## Table of basal-plane lattice thermal conductivity at 300 K and estimated Vickers hardness for crystals that contain gallium

Each row of the table is one of 6 crystals that contain gallium. The columns give the basal-plane lattice thermal conductivity at 300 K and estimated Vickers hardness. All entries were obtained with PET-OMAD-S in UPET.

\begin{tabular}{lrr}
\hline
crystal & basal-plane lattice thermal conductivity at 300 K (W/(m K)) & estimated Vickers hardness (GPa) \\
\hline
GaAlSb2 (P3m1) & 26 & 4 \\
AlGa2As3 (I-4m2) & 29 & 6 \\
GaAlAs2 (P3m1) & 32 & 5 \\
AlGa2P3 (I-4m2) & 46 & 7 \\
GaInN2 (R3m) & 68 & 10 \\
Al2GaN3 (P3m1) & 153 & 17 \\
\hline
\end{tabular}

Sorted by estimated Vickers hardness, the table starts with GaAlSb2 at 4 GPa. It ends with Al2GaN3 at 17 GPa. Where the basal-plane lattice thermal conductivity at 300 K is higher, the estimated Vickers hardness is mostly higher too. GaAlAs2 does not fit this pattern when set beside AlGa2As3. Its basal-plane lattice thermal conductivity at 300 K is higher, 32 W/(m K) against 29 W/(m K). Its estimated Vickers hardness is lower, 5 GPa against 6 GPa.